# Crystals of space group P2/m that contain oxygen: volume per atom and band gap

The table collects r2SCAN results from VASP for the volume per atom and band gap of 15 crystals of space group P2/m that contain oxygen.

```
crystal     volume per atom (Å³)  band gap (eV)
LaYCu2O4                    16.7           2.62
AlIn3Cu4O8                  12.8           0.89
Mg4ZrSnO8                   11.3           4.28
GaInCd4O6                   13.1           0.00
Mg6ZnCdO8                    9.8           3.44
ZrHfO                       15.6           0.00
Co2CuPtO4                   10.0           0.00
HfTiW2O8                    11.4           0.00
Mg4HfSnO8                   11.1           4.34
CoCuPd2O4                   10.7           0.00
Mg5ZnO6                      9.3           4.46
IrMo3O8                     11.2           0.00
Y4S3O3                      18.7           1.18
IrRu3O8                     10.5           0.00
Mg4TiSnO8                   10.6           3.25
```

We find no clear connection between the band gap and the volume per atom of these crystals. Crystals that contain magnesium, 5 in number, reach a mean band gap of 3.95 eV, while the others reach 0.47 eV. In the series Mg4TiSnO8 3.25 eV, Mg4ZrSnO8 4.28 eV, Mg4HfSnO8 4.34 eV, where only one element moves down its group, the band gap rises at every step.